## Crystals that contain phosphorus compared by maximum zone-centre phonon frequency without LO shift and formation energy

The table lists the maximum zone-centre phonon frequency without LO shift and formation energy of 10 crystals that contain phosphorus, calculated with MACE-MPA-0 in MACE 0.3.16.

| crystal | max. phonon at Γ, no LO shift (cm⁻¹) | formation energy (eV/atom) |
|---|---|---|
| In3B2Sb4P (R3m) | 522.9 | 0.247 |
| GaSb2P3 (P-6m2) | 208.0 | 0.202 |
| Ga2PN (P3m1) | 383.4 | −0.207 |
| GaIn2P3 (Imm2) | 331.7 | −0.285 |
| Al5Sb2As2P (Cm) | 387.9 | −0.353 |
| In4P3Cl3 (Cm) | 445.0 | −0.511 |
| TaAsP (C2/m) | 370.2 | −0.545 |
| Ta3As2P (Imm2) | 360.5 | −0.619 |
| ZrHfCoP (P2_1/m) | 297.3 | −0.937 |
| Al4AsPO3 (P-6m2) | 578.9 | −1.147 |

In this table, the maximum zone-centre phonon frequency without LO shift and the formation energy show no clear relation. Of all entries, Al4AsPO3 has the highest maximum zone-centre phonon frequency without LO shift, at 578.9 cm⁻¹, and GaSb2P3 the lowest maximum zone-centre phonon frequency without LO shift, at 208.0 cm⁻¹. The 3 crystals that contain gallium have a mean maximum zone-centre phonon frequency without LO shift of 307.7 cm⁻¹, the others a mean of 423.2 cm⁻¹.